The table lists the density of states near the Fermi level and defect formation energy of 17 point defects in crystals that contain niobium. All values were calculated with PBE in GPAW.

\begin{tabular}{lrrrr}
\hline
crystal & crystal structure & defect & DOS within 0.4 eV of the Fermi level (states/eV per atom) & defect formation energy (eV) \\
\hline
Zr3NbC4 & R-3m & Zr vacancy (site 1 of 2), cell of 31 atoms & 0.284 & 8.0 \\
HfNbC2 & Pmmn & Hf vacancy, cell of 31 atoms & 0.269 & 6.6 \\
NbSi2C3 & P3m1 & Si vacancy (site 2 of 2), cell of 23 atoms & 0.273 & 4.8 \\
TaNb4N5 & P-6m2 & N vacancy (site 3 of 3), cell of 39 atoms & 0.237 & 4.4 \\
NbW2Mo2 & I4mm & Nb vacancy, cell of 24 atoms & 0.628 & 4.4 \\
NbRu6Mo & P4/mmm & Nb vacancy, +2\% biaxial strain in the (001) plane, cell of 31 atoms & 1.209 & 4.4 \\
Ta7NbC8 & C2/m & Ta vacancy (site 1 of 4), cell of 31 atoms & 0.307 & 4.2 \\
HfNbCN & P4/mmm & Nb vacancy, cell of 31 atoms & 0.338 & 3.6 \\
TaNb3 & Fm-3m & Ta vacancy, cell of 31 atoms & 1.260 & 2.4 \\
NbSe2 & – & Se-on-Nb antisite, sheet, cell of 36 atoms & 0.505 & 1.0 \\
HfNb2VC4 & R3m & C vacancy (next to 3 Hf and 3 Nb), cell of 31 atoms & 0.415 & 0.9 \\
NbAlMoC & P-6m2 & C interstitial, cell of 33 atoms & 0.473 & 0.8 \\
Ta2NbC3 & I4/mmm & C vacancy (next to 1 Nb and 5 Ta), cell of 29 atoms & 0.374 & 0.6 \\
TaNbAsP & Imm2 & Ta-on-Nb antisite, cell of 36 atoms & 0.228 & 0.3 \\
TaNbC2 & R-3m & Ta-on-Nb antisite, cell of 28 atoms & 0.338 & 0.0 \\
YNbC2 & R-3m & Nb-on-Y antisite, cell of 28 atoms & 0.238 & -0.1 \\
NbC & I4/mmm & C vacancy, +1.6\% biaxial strain in the (001) plane, cell of 31 atoms & 0.387 & -1.1 \\
\hline
\end{tabular}

No clear trend links the density of states near the Fermi level to the defect formation energy here.

Only neutral defects are included. Their energies assume that atoms are exchanged with the pure elements.